### Calculated ionisation energy and electron affinity of films with (11-20) faces

All entries in the table below, the ionisation energy and electron affinity of 15 films with (11-20) faces, are results of calculations with PBEsol performed in GPAW 26.7.0.

```
crystal	crystal structure	film	ionisation energy (eV)	electron affinity (eV)
ScAlN2(11-20)	R-3m	4.5 Å	3.648	3.5
Al2AsP(11-20)	P3m1	11.8 Å	5.522	4.0
GaAlAs2(11-20)	–	8 Å, As at the surface	5.205	4.2
YCuO2(11-20)	R-3m	3.5 Å	4.785	2.3
CsLuS2(11-20)	R-3m	4.0 Å	5.077	2.2
Mg2BrCl3(11-20)	P-6m2	8.6 Å	6.658	3.5
MgZn3S4(11-20)	P3m1	7.7 Å	6.245	3.4
HgCdSe2(11-20)	P3m1	4.3 Å	5.673	3.9
HgSe(11-20)	wurtzite	6.5 Å	5.543	4.5
CaGaAgSb2(11-20)	P3m1	9.1 Å	3.982	3.9
HgTe(11-20)	wurtzite	9.2 Å	5.059	4.2
SiGe(11-20)	wurtzite	7.8 Å, H-capped	4.757	3.1
KBiS2(11-20)	R-3m	12.3 Å	4.464	2.7
ScCuS2(11-20)	P3m1	9.3 Å	4.911	3.9
ZnSnTe3(11-20)	R3m	8.4 Å	4.554	4.5
```

Although CsLuS2(11-20) and HgTe(11-20) share nearly the same ionisation energy (5.077 eV versus 5.059 eV), they differ clearly in electron affinity, at 2.2 eV and 4.2 eV. In this table, the ionisation energy and the electron affinity show no clear relation to each other. A useful split is between the 3 crystals that contain mercury and the others. The mean electron affinity is 4.2 eV for the former and 3.4 eV for the latter.